Table of distance to the site's neighbours and change in volume per atom for point defects in crystals that contain carbon

Here we give the distance to the site's neighbours and change in volume per atom of 8 point defects in crystals that contain carbon. The values come from MACE-MPA-0 calculations in MACE 0.3.16.

| crystal | crystal structure | defect | mean distance to neighbours (Å) | change in volume (%) |
|---|---|---|---|---|
| ZrTa4C5 | I4/m | Ge-doped, cell of 30 atoms | 2.462 | 3.4 |
| Ti2CN | R-3m | 25% Pb | 2.476 | 13.7 |
| Zr3CN | R3c | O-doped, cell of 30 atoms | 2.333 | 0.2 |
| Zr4Hf3C2N5 | I4mm | 10% O | 2.332 | 0.0 |
| Nb2AlC | P6_3/mmc | W-doped, cell of 32 atoms | 2.148 | -0.9 |
| Si8Ge3C5 | P-4 | As-doped, cell of 32 atoms | 2.373 | 4.4 |
| Si6SnC7 | R3m | 5.56% Ga | 2.048 | 0.9 |
| SiC | zinc blende | 6.25% P | 2.187 | 3.4 |

Of all crystals here, Ti2CN with 25% Pb has the largest distance to the site's neighbours. Its value is 2.476 Å. The smallest distance to the site's neighbours belongs to Si6SnC7 with 5.56% Ga, with 2.048 Å. In most cases, a crystal with a larger change in volume per atom also has a larger distance to the site's neighbours. This is a tendency, not a law. Among the departures from this tendency is Si6SnC7 with 5.56% Ga. Its change in volume per atom of 0.9 % exceeds the 0.0 % of Zr4Hf3C2N5 with 10% O, whereas its distance to the site's neighbours (2.048 Å) is smaller than the 2.332 Å found for Zr4Hf3C2N5 with 10% O. Group the crystals that contain silicon. There are 3 of them, with a mean distance to the site's neighbours of 2.203 Å. The others average 2.350 Å.